Below are mean nearest-neighbour distance and surface energy for 7 films with (100) faces. They come from calculations with PET-MAD-S 1.6, carried out in UPET.

```
crystal        crystal structure    film  mean nearest-neighbour distance (Å)  surface energy (J/m²)
ZnSiN2(100)               Pna2_1   5.2 Å                               1.7147                    1.9
AlGa2P2N(100)               Imm2   5.5 Å                               2.1114                    1.1
CaHgF4(100)                 Cmmm  10.9 Å                               2.2397                    0.4
TaIrSi2(100)              Pmn2_1  10.3 Å                               2.4750                    1.5
Al4CuRh(100)                I422   8.9 Å                               2.4912                    1.7
Ta3Ga2(100)               P4/mbm   6.9 Å                               2.6170                    2.9
SrBrF(100)                P4/nmm   8.4 Å                               2.6554                    0.5
```

The surface energy is highest for Ta3Ga2(100), with 2.9 J/m², and lowest for CaHgF4(100), with 0.4 J/m². There is no clear link between surface energy and mean nearest-neighbour distance in this set.